A table of crystals with the fluorite structure with formation energy and mean nearest-neighbour distance

Here are 8 crystals with the fluorite structure. We calculated their formation energy and mean nearest-neighbour distance with PET-OMat-S, using UPET.

| crystal | formation energy (eV/atom) | mean nearest-neighbour distance (Å) |
|---|---|---|
| FeSi2 | -0.2546 | 2.34 |
| LaH2 | -0.6581 | 2.45 |
| IrSi2 | -0.5066 | 2.48 |
| TiAl2 | 0.2232 | 2.69 |
| ZrSi2 | 0.2135 | 2.72 |
| AgSn2 | 0.0278 | 2.94 |
| ThSi2 | 0.2473 | 2.94 |
| SrCl2 | -2.6767 | 3.05 |

The mean nearest-neighbour distance runs from 2.34 Å for FeSi2 up to 3.05 Å for SrCl2. Compare the mean nearest-neighbour distance with the formation energy. There's no clear pattern in this table.